Calculated densities of states near the Fermi level for crystals of space group P6_3/mmc that contain lanthanum

The following 6 crystals of space group P6_3/mmc that contain lanthanum were calculated with r2SCAN in VASP 6.6.1. The table gives their densities of states near the Fermi level. Geometries come from a prior relaxation with PBEsol. The column for mean atomic mass is derived from the formula of each crystal and involves no calculation.

```
crystal  mean atomic mass (u)  DOS within 0.2 eV of the Fermi level (states/eV per atom)
La3Au                  153.43                                                       1.10
La                     138.91                                                       1.41
LaGaAu                 135.20                                                       0.61
LaInPd2                116.64                                                       0.50
LaZnPd2                104.28                                                       0.40
LaCrGe3                 81.76                                                       0.42
```

Across the table, La is at the top end of the density of states near the Fermi level range with 1.41 states/eV per atom, and LaZnPd2 is at the bottom end with 0.40 states/eV per atom. In general, a higher mean atomic mass goes with a higher density of states near the Fermi level in this table. The tendency does not hold for La3Au and La. Although La3Au has a higher mean atomic mass (153.43 u against 138.91 u), its density of states near the Fermi level is lower (1.10 states/eV per atom against 1.41 states/eV per atom).